**Table of electron affinity, band gap and ionisation energy for films that contain tin**

This entry collects electron affinity, band gap and ionisation energy for 8 films that contain tin. None of the values is measured: I calculated all of them in VASP with r2SCAN+rVV10. The structures used here had been relaxed beforehand with PBEsol, not with the method of the calculations themselves.

| crystal | crystal structure | film | electron affinity (eV) | band gap (eV) | ionisation energy (eV) |
|---|---|---|---|---|---|
| Li2SnO3(100) | Cmc2_1 | 5.0 Å | 3.5 | 3.020 | 6.542 |
| MgSnN2(11-20) | R3m | 3.4 Å | 4.1 | 1.481 | 5.586 |
| Cu2SnS3(010) | Cc | 11.4 Å | 4.8 | 0.275 | 5.085 |
| Ge4SnTe5(010) | Cm | 6.3 Å | 4.3 | 0.454 | 4.769 |
| SnPbTeS(11-20) | R3m | 8.6 Å | 3.6 | 1.024 | 4.658 |
| Ge2SnSe2S(11-20) | P3m1 | 5.9 Å | 4.1 | 0.543 | 4.656 |
| GeSnTeSe(11-20) | R3m | 6.3 Å | 4.2 | 0.427 | 4.614 |
| BaSnS2(010) | – | 12 Å, Ba at the surface | 1.8 | 2.107 | 3.886 |

- A larger electron affinity mostly goes with a smaller band gap in this table.
- The band gap of Li2SnO3(100) is larger than that of BaSnS2(010) (3.020 eV against 2.107 eV), even though Li2SnO3(100) has the larger electron affinity (3.5 eV against 1.8 eV).
- The largest electron affinity in the table belongs to Cu2SnS3(010) (4.8 eV), the smallest to BaSnS2(010) (1.8 eV).